## Formation energy, density and volume per atom across crystals of space group Cmmm

Calculations with PBE in Quantum ESPRESSO supplied the formation energy, density and volume per atom for the 10 crystals of space group Cmmm listed here.

```
crystal     formation energy (eV/atom)  density (g/cm³)  volume per atom (Å³)
Hf2Ag                             0.10             12.5                  20.5
HfMo3N4                          -0.49             10.3                  10.5
Mo8N5                            -0.30              9.2                  11.6
IrRuO4                           -0.92              9.2                  10.8
WMoSi4                           -0.42              8.0                  13.6
HfVSi2                           -0.30              7.8                  15.3
TaBiN2Cl2                        -0.43              7.0                  19.2
VRuO4                            -1.66              5.8                  10.2
La2ScAl3O9                       -3.12              5.7                  10.6
MnFeF4                           -2.15              4.0                  13.0
```

As a rule, though not without exceptions, the formation energy rises with the density. The trend fails for HfMo3N4 against HfVSi2: HfMo3N4 leads in density (10.3 g/cm³ against 7.8 g/cm³), but its formation energy is lower (-0.49 eV/atom against -0.30 eV/atom). The comparison of IrRuO4 with TaBiN2Cl2 yields a further exception. Here IrRuO4 shows the higher density, 9.2 g/cm³ against 7.0 g/cm³ for TaBiN2Cl2, and still its formation energy is lower, namely -0.92 eV/atom rather than -0.43 eV/atom. VRuO4 and La2ScAl3O9 have nearly the same density, 5.8 g/cm³ and 5.7 g/cm³, but clearly different formation energies: -1.66 eV/atom and -3.12 eV/atom. A mean formation energy of -1.90 eV/atom is found for the 3 entries that contain oxygen, compared with -0.57 eV/atom for the rest. Of all the entries, Hf2Ag shows the highest formation energy and La2ScAl3O9 the lowest: 0.10 eV/atom against -3.12 eV/atom.

Volumes obtained with PBE tend to be a little larger than measured ones, so the corresponding densities are somewhat low.